Listed are 10 crystals that contain caesium and their minimum direct gap, effective electron mass and mean nearest-neighbour distance. The calculations used r2SCAN and were carried out in GPAW 26.7.0. The mean atomic mass is taken from the formula of each crystal. It is not a result of the calculations.

| crystal | structure | minimum direct gap (eV) | electron mass (mₑ) | mean nearest-neighbour distance (Å) | mean atomic mass (u) |
|---|---|---|---|---|---|
| CsBiF4 | R-3m | 5.14 | 1.26 | 2.43 | 69.6 |
| CsCu2Br3 | Cmcm | 1.88 | 0.35 | 2.68 | 83.3 |
| CsICl2 | R-3m | 2.79 | 1.08 | 2.84 | 82.7 |
| CsGeCl3 | cubic perovskite | 0.94 | 0.16 | 2.84 | 62.4 |
| Cs2NaYCl6 | Fm-3m | 5.64 | 1.47 | 2.87 | 59.0 |
| CsGeIBr2 | P4/mmm | 0.54 | 0.09 | 3.05 | 98.4 |
| CsBiSe2 | R-3m | 1.72 | 0.20 | 3.14 | 125.0 |
| CsH | rock salt | 2.68 | 0.47 | 3.19 | 67.0 |
| CsNaI2 | P-3m1 | 4.16 | 0.35 | 3.45 | 102.4 |
| Cs3AuSe | P6_3/mmc | 2.12 | 0.60 | 3.54 | 134.9 |

Crystals with a larger minimum direct gap tend to have a larger effective electron mass as well. Compare CsNaI2 with Cs3AuSe. With 4.16 eV against 2.12 eV, CsNaI2 has the larger minimum direct gap. Its effective electron mass, however, is smaller, at 0.35 mₑ against 0.60 mₑ.